Ionisation energy, electron affinity and minimum direct gap of films that contain potassium

For 9 films that contain potassium the table gives ionisation energy, electron affinity and minimum direct gap, each value calculated at the r2SCAN level with VASP. The starting point is a set of structures relaxed with PBEsol, a different method from the one behind these results.

```
crystal          crystal structure                     film  ionisation energy (eV)  electron affinity (eV)  minimum direct gap (eV)
K2Sn2AsP(10-10)                  –    7 Å, P at the surface                   3.129                    2.62                    0.734
K4ZnAs2(11-20)                R-3m                   14.2 Å                   2.931                    2.18                    0.753
KMgSb(10-10)                P6_3mc                    8.3 Å                   2.646                    1.50                    1.143
Cs2RbKS6(010)                   Cm                   15.3 Å                   4.633                    2.89                    1.740
KZnP(11-20)                      –    8 Å, K at the surface                   3.973                    2.15                    1.823
K2SeCl2O5(010)                   –  11 Å, Se at the surface                   6.178                    3.53                    2.660
KHS(110)                    P2_1/m                    9.5 Å                   4.814                    0.94                    3.872
RbKCl2(110)                      –   9 Å, Rb at the surface                   5.915                    0.75                    5.162
KSbF6(001)                   Fm-3m                    9.0 Å                  10.273                    3.99                    6.286
```

Of all the crystals here, the minimum direct gap is largest for KSbF6(001) (6.286 eV) and smallest for K2Sn2AsP(10-10) (0.734 eV). There is a tendency here: where the ionisation energy is higher, the minimum direct gap is usually larger too. The tendency does not hold for every pair. K2Sn2AsP(10-10) has the higher ionisation energy (3.129 eV against 2.646 eV for KMgSb(10-10)), yet its minimum direct gap of 0.734 eV is smaller than that of KMgSb(10-10), at 1.143 eV.